The table lists the density, longitudinal speed of sound and bulk modulus of 11 crystals that contain zirconium, calculated with PBEsol in the unnamed plane-wave code.

```
crystal	density (g/cm³)	longitudinal speed of sound (km/s)	bulk modulus (GPa)
ZrMo3N4 (P-3m1)	8.8	8.48	339.60
Zr3RuN4 (I4/mmm)	7.9	7.35	275.07
ScZrN2 (Pmmn)	6.0	8.99	241.81
Zr5TiO6 (P-6)	6.8	7.45	214.74
ZrTiN (Pmn2_1)	6.1	7.44	197.63
ZrTa3Al2C2 (P3m1)	10.0	5.91	185.93
ZrFe2 (cubic Laves)	8.1	5.81	175.03
Ba2ZrHfO6 (P4/mmm)	7.3	6.41	166.12
ZrNiGe (half-Heusler)	7.5	5.97	152.09
Zr4Ti4CuAg3 (I4mm)	7.2	4.94	119.43
Zr5Sn3 (P6_3/mcm)	7.6	5.04	114.29
```

The bulk modulus is highest for ZrMo3N4 (339.60 GPa) and lowest for Zr5Sn3 (114.29 GPa). A higher longitudinal speed of sound usually goes together with a higher bulk modulus in this table. This does not hold for Zr5TiO6 and Zr3RuN4: Zr5TiO6 has the higher longitudinal speed of sound of the two, 7.45 km/s compared with 7.35 km/s, while its bulk modulus of 214.74 GPa is lower than the 275.07 GPa of Zr3RuN4. The 4 crystals that contain nitrogen have a mean bulk modulus of 263.53 GPa. For the others, the mean is 161.09 GPa.